**Computed maximum shift of a host atom and outward shift of the neighbours for a set of point defects in crystals that contain arsenic**

For 12 point defects in crystals that contain arsenic, the maximum shift of a host atom and outward shift of the neighbours were calculated with PBEsol in the unnamed plane-wave code and are given in the table.

| crystal | crystal structure | defect | max. shift of a host atom (Å) | mean outward shift of neighbours (Å) |
|---|---|---|---|---|
| GaInAs2 | R3m | As-on-In antisite, cell of 28 atoms | 0.10 | 0.0 |
| GaInBiAs | R3m | Bi-on-As antisite, cell of 28 atoms | 0.23 | 0.2 |
| Al2InAs2P | P3m1 | P-on-As antisite (next to 3 Al and 1 In), cell of 54 atoms | 0.06 | -0.1 |
| AlGa2SbAs2 | Imm2 | As vacancy (next to 2 Al and 2 Ga), cell of 29 atoms | 0.58 | -0.4 |
| KFe2As2 | I4/mmm | As-on-Fe antisite, cell of 25 atoms | 0.34 | 0.1 |
| GaB2As2N | P3m1 | B-on-Ga antisite, cell of 54 atoms | 0.30 | -0.3 |
| Ga2In4As3P3 | Cm | Ga-on-In antisite (site 3 of 4), cell of 36 atoms | 0.15 | -0.1 |
| Ga3AlAs4 | Cm | As-on-Ga antisite (site 2 of 3), +1% biaxial strain in the (001) plane, cell of 32 atoms | 0.18 | 0.1 |
| Ga2InSbAs2 | Imm2 | Ga-on-In antisite, −1% biaxial strain in the (001) plane, cell of 30 atoms | 0.14 | -0.1 |
| AlIn5As6 | Cm | Al-on-As antisite (site 1 of 6), cell of 36 atoms | 0.16 | 0.0 |
| Al2Ga4As5N | Pm | As-on-Ga antisite (site 1 of 4), cell of 24 atoms | 0.25 | 0.1 |
| Ga3In3As5P | R3 | As-on-Ga antisite, cell of 24 atoms | 0.15 | 0.1 |

The largest maximum shift of a host atom in the table belongs to the As vacancy in AlGa2SbAs2 (0.58 Å), the smallest to the P-on-As antisite in Al2InAs2P (0.06 Å). Outward shift of the neighbours does not follow maximum shift of a host atom in any clear way across these crystals. Averaged over the 7 crystals that contain indium, the maximum shift of a host atom is 0.14 Å. For the remaining crystals it is 0.33 Å.